The electron affinity and minimum direct gap shown in the table for 11 films with (11-20) faces that contain selenium are not measured but computed, using r2SCAN as implemented in the unnamed plane-wave code.

```json
[
  {"crystal": "InHgPSe(11-20)", "crystal structure": "R3m", "film": "8.4 Å", "electron affinity (eV)": 4.29, "minimum direct gap (eV)": 1.382},
  {"crystal": "Zn4SeS3(11-20)", "crystal structure": "P3m1", "film": "9.6 Å", "electron affinity (eV)": 3.32, "minimum direct gap (eV)": 2.875},
  {"crystal": "CuGeAsSe(11-20)", "crystal structure": "R3m", "film": "7.9 Å", "electron affinity (eV)": 4.76, "minimum direct gap (eV)": 0.628},
  {"crystal": "Be3CdSeS3(11-20)", "crystal structure": "R3m", "film": "7.2 Å", "electron affinity (eV)": 3.21, "minimum direct gap (eV)": 2.702},
  {"crystal": "Cd5SeS4(11-20)", "crystal structure": "R3m", "film": "6.3 Å", "electron affinity (eV)": 3.96, "minimum direct gap (eV)": 2.094},
  {"crystal": "Mg2Hg2SeS3(11-20)", "crystal structure": "R3m", "film": "4.2 Å", "electron affinity (eV)": 3.43, "minimum direct gap (eV)": 2.857},
  {"crystal": "ScInSe2(11-20)", "crystal structure": "R3m", "film": "3.8 Å", "electron affinity (eV)": 3.56, "minimum direct gap (eV)": 2.114},
  {"crystal": "Pb5Te3Se2(11-20)", "crystal structure": "R-3m", "film": "4.5 Å", "electron affinity (eV)": 3.34, "minimum direct gap (eV)": 1.578},
  {"crystal": "Zn3Hg2SeS4(11-20)", "crystal structure": "R3m", "film": "4.0 Å", "electron affinity (eV)": 3.77, "minimum direct gap (eV)": 2.242},
  {"crystal": "Cd5TeSeS3(11-20)", "crystal structure": "R3m", "film": "8.5 Å", "electron affinity (eV)": 4.10, "minimum direct gap (eV)": 1.802},
  {"crystal": "MgZnSe2(11-20)", "crystal structure": "P3m1", "film": "6.2 Å", "electron affinity (eV)": 3.16, "minimum direct gap (eV)": 3.054}
]
```

If we order the crystals by minimum direct gap, we see that those with a larger minimum direct gap mostly have a smaller electron affinity, though not in every case. A counterexample is provided by Zn3Hg2SeS4(11-20), whose minimum direct gap of 2.242 eV is larger than the 1.578 eV of Pb5Te3Se2(11-20), while its electron affinity (3.77 eV) is nevertheless larger than the 3.34 eV of Pb5Te3Se2(11-20).